None of the values below were measured. The lattice parameter c and mean nearest-neighbour distance of these 9 crystals of space group Cmmm that contain nitrogen were calculated with r2SCAN in the unnamed code.

```
crystal    c (Å)  mean nearest-neighbour distance (Å)
Ti3NbN4     3.02                               2.1198
ZrTi3N4     3.07                               2.1407
HfTi3N4     3.06                               2.1438
HfW2N       3.09                               2.1495
Ti2TaNbN4   3.06                               2.1497
Sc4AlInN6   4.47                               2.1662
ZrHf2NbN4   3.19                               2.2534
Hf4CN3      3.22                               2.2652
Zr3HfN4     3.23                               2.2685
```

Where the mean nearest-neighbour distance is larger, the lattice parameter c is mostly larger too. The tendency has exceptions, among them Hf4CN3 and Sc4AlInN6. Although the mean nearest-neighbour distance of Hf4CN3 is larger, at 2.2652 Å against 2.1662 Å, its lattice parameter c is smaller: 3.22 Å against 4.47 Å. Looking at mean nearest-neighbour distance alone, Zr3HfN4 leads with 2.2685 Å, and Ti3NbN4 trails with 2.1198 Å.